Calculated shear modulus, Debye temperature and formation energy for crystals that contain gallium

Here we have 8 crystals that contain gallium, and for each one the table lists the shear modulus, Debye temperature and formation energy, which we calculated with PET-OMat-S in UPET.

| crystal | structure | shear modulus (GPa) | elastic Debye temperature (K) | formation energy (eV/atom) |
|---|---|---|---|---|
| Mn2GaAgSe4 | I-42m | 15.65 | 203.34 | -0.441 |
| Ga3In3As5P | Pmm2 | 30.28 | 272.32 | -0.268 |
| Ga4SbAs2P | Amm2 | 35.92 | 307.78 | -0.264 |
| CaGa2 | cubic Laves | 36.88 | 331.87 | -0.443 |
| CrGaP | P-62m | 44.83 | 375.42 | -0.055 |
| Al2Ga4As3P3 | P1 | 42.90 | 382.27 | -0.425 |
| ScGa2In3N6 | Cm | 62.23 | 443.82 | -0.390 |
| Al2GaP2N | Imm2 | 57.18 | 540.53 | -0.513 |

Among these crystals, ScGa2In3N6 has the highest shear modulus, 62.23 GPa, while Mn2GaAgSe4 has the lowest, 15.65 GPa. So Debye temperature and shear modulus tend to rise together, and a higher Debye temperature generally means a higher shear modulus. Not every crystal fits, though. Al2Ga4As3P3 has a Debye temperature of 382.27 K against 375.42 K for CrGaP, but its shear modulus, at 42.90 GPa, is lower than the 44.83 GPa of CrGaP.